For this table we calculated the band gap and volume per atom of 14 crystals that contain gallium, using AM05 as implemented in SIESTA. The mean atomic mass is not a calculated result. It follows directly from the formula. The calculations do not tell us which of these crystals can be made, and a few of them have only been studied on paper.

| crystal | structure | mean atomic mass (u) | band gap (eV) | volume per atom (Å³) |
|---|---|---|---|---|
| AlGaIn2N4 | I-4 | 47.80 | 1.07 | 13.20 |
| NbGaO4 | I-4m2 | 37.77 | 1.78 | 12.41 |
| Al3Ga3Sb2As4 | Cm | 69.44 | 0.67 | 25.09 |
| GaInP2 | R3m | 61.62 | 0.69 | 23.24 |
| NaGa2AgTe4 | I-4 | 97.59 | 0.75 | 32.71 |
| YSc3GaInN6 | Cm | 41.03 | 1.05 | 11.83 |
| NaGaTe2 | I-42d | 86.98 | 1.45 | 34.57 |
| Ga3Ni2 | P-3m1 | 65.31 | 0.00 | 13.47 |
| Ga2In6SbAsP6 | Cm | 75.68 | 0.20 | 25.94 |
| Al3GaSb4 | Cm | 79.71 | 0.81 | 29.56 |
| Ga2CS | R3m | 45.88 | 0.86 | 16.15 |
| Ga2InN3 | R3 | 49.38 | 0.87 | 12.88 |
| Ga2InP3 | Imm2 | 57.86 | 1.30 | 22.15 |
| Al3GaP4 | Cm | 34.32 | 1.53 | 20.68 |

At the upper end of the volume per atom range is NaGaTe2, with 34.57 Å³. At the lower end is YSc3GaInN6, with 11.83 Å³. Looking at volume per atom and mean atomic mass side by side, most crystals with a larger volume per atom also show a higher mean atomic mass. One exception is Al3GaP4. Its volume per atom is larger than that of Ga2InN3 (20.68 Å³ against 12.88 Å³), yet its mean atomic mass is lower (34.32 u against 49.38 u). The same happens with Ga2InP3 and Ga3Ni2. Although Ga2InP3 has a larger volume per atom than Ga3Ni2 (22.15 Å³ versus 13.47 Å³), its mean atomic mass of 57.86 u is lower than that of Ga3Ni2, which is 65.31 u. Averaged over the 3 crystals that contain nitrogen, the volume per atom is 12.64 Å³. For the remaining crystals it is 23.27 Å³.